### Point defects in crystals that contain silicon: maximum shift of a host atom and outward shift of the neighbours

This table shows the maximum shift of a host atom and outward shift of the neighbours of 15 point defects in crystals that contain silicon. None of the values is measured: all were calculated in LAMMPS with Tersoff.

| crystal | crystal structure | defect | max. shift of a host atom (Å) | mean outward shift of neighbours (Å) |
|---|---|---|---|---|
| SiO2 | P6_322 | O vacancy (site 2 of 2), cell of 35 atoms | 0.5 | -0.392 |
| Si11Ge3 | Cm | Ge vacancy (site 3 of 3), cell of 55 atoms | 0.2 | 0.204 |
| SiGe2 | P3m1 | Ge-on-Si antisite (site 2 of 4), cell of 36 atoms | 0.0 | 0.035 |
| Si5Ge3 | Pmm2 | Si-on-Ge antisite (site 2 of 3), cell of 32 atoms | 0.0 | -0.033 |
| Si7C | Amm2 | Si-on-C antisite, cell of 32 atoms | 0.4 | 0.339 |
| SiGe15 | P3m1 | Ge vacancy (site 6 of 15), cell of 47 atoms | 0.2 | 0.145 |
| SiGe7 | Cm | Si vacancy, cell of 31 atoms | 0.1 | 0.121 |
| Si2Ge | C2/m | Si-on-Ge antisite (next to 1 Ge and 3 Si), cell of 24 atoms | 0.0 | -0.031 |
| SiGe3 | Cm | Ge vacancy (site 1 of 9), cell of 35 atoms | 0.1 | 0.095 |
| Si5Ge | P3m1 | Ge-on-Si antisite (site 4 of 10), cell of 48 atoms | 0.0 | 0.031 |
| Si3Ge2 | Imm2 | Ge vacancy (next to 4 Ge), cell of 29 atoms | 0.1 | 0.098 |
| SiC | wurtzite | C-on-Si antisite, −0.75% biaxial strain in the (0001) plane, cell of 36 atoms | 0.2 | -0.210 |
| Si3Ge | P3m1 | Si vacancy (site 8 of 9), cell of 35 atoms | 0.6 | -0.061 |
| Si4Ge | R3m | Si vacancy (site 3 of 8), cell of 29 atoms | 0.2 | 0.147 |
| SiGe | Cm | Ge vacancy (site 3 of 5), cell of 29 atoms | 0.7 | -0.139 |

Of all the crystals listed, the Si-on-C antisite in Si7C has the largest outward shift of the neighbours, at 0.339 Å. The smallest outward shift of the neighbours belongs to the O vacancy in SiO2, at -0.392 Å. If we compare the maximum shift of a host atom with the outward shift of the neighbours, no clear pattern appears in this set of crystals.